### Calculated minimum direct gaps of crystals of space group P4/mmm

This table holds calculated minimum direct gaps for 8 crystals of space group P4/mmm. The method was G0W0@PBE, run in VASP. Before these calculations, the structures had been relaxed with PBEsol. Unlike the other columns, the mean atomic mass is fixed by the formula. It was not calculated.

```
crystal    minimum direct gap (eV)  mean atomic mass (u)
Sc2AlInN4                    1.865                  36.0
TaAlPb2O6                    2.811                  71.8
BaTi2PbO6                    3.116                  53.6
SrTi2PbO6                    3.207                  48.7
CaTi2PbO6                    3.259                  43.9
SrNb2O6                      3.303                  41.0
CaZr2SnO6                    3.591                  43.7
SrHf2SnO6                    4.028                  65.9
```

For SrHf2SnO6, the minimum direct gap is 4.028 eV. No other crystal here reaches that. At the other end stands Sc2AlInN4, with 1.865 eV. The table shows no clear relation between the mean atomic mass and the minimum direct gap. The crystals that contain strontium number 3. They have a mean minimum direct gap of 3.513 eV. For the rest it is 2.928 eV.